For 8 sheets that contain tellurium, the work function, mean nearest-neighbour distance, layer spacing and interlayer binding energy were computed with PBE+D3(BJ). The program used was GPAW. The table summarises the results.

| crystal | form | work function (eV) | mean nearest-neighbour distance (Å) | layer spacing (Å) | binding energy of the two layers (J/m²) |
|---|---|---|---|---|---|
| PtTe2 | turned 180°, Te over Pt | 4.25 | 2.6878 | 5.4542 | 0.6464 |
| VTe2 | parallel, Te over V | 4.55 | 2.6787 | 6.7153 | 0.5850 |
| HfTe2 | parallel, Te over Te | 4.72 | 2.8744 | 7.3674 | 0.3001 |
| TiTe2 | parallel, Te over Ti | 4.79 | 2.7523 | 6.7631 | 0.5111 |
| Ge2P2Te | turned 180°, P over P | 4.88 | 2.3838 | 10.8760 | 1.2299 |
| Tl2GePbTe2 | parallel, Te over Tl | 4.98 | 2.8142 | 12.2749 | 0.3637 |
| SnTe2 | parallel, Te over Te | 4.99 | 2.9485 | 7.3543 | 0.2388 |
| In2Te3 | parallel, Te over In | 5.27 | 2.9270 | 9.7322 | 0.3583 |

Of the crystals in the table, In2Te3 has the largest work function, 5.27 eV, and PtTe2 has the smallest, 4.25 eV. When we compare layer spacing and work function, we find that the two tend to rise together: a larger layer spacing mostly goes with a larger work function. The trend does not hold for Ge2P2Te and SnTe2. Although the layer spacing of Ge2P2Te is larger (10.8760 Å compared with 7.3543 Å), its work function of 4.88 eV is smaller than the 4.99 eV of SnTe2.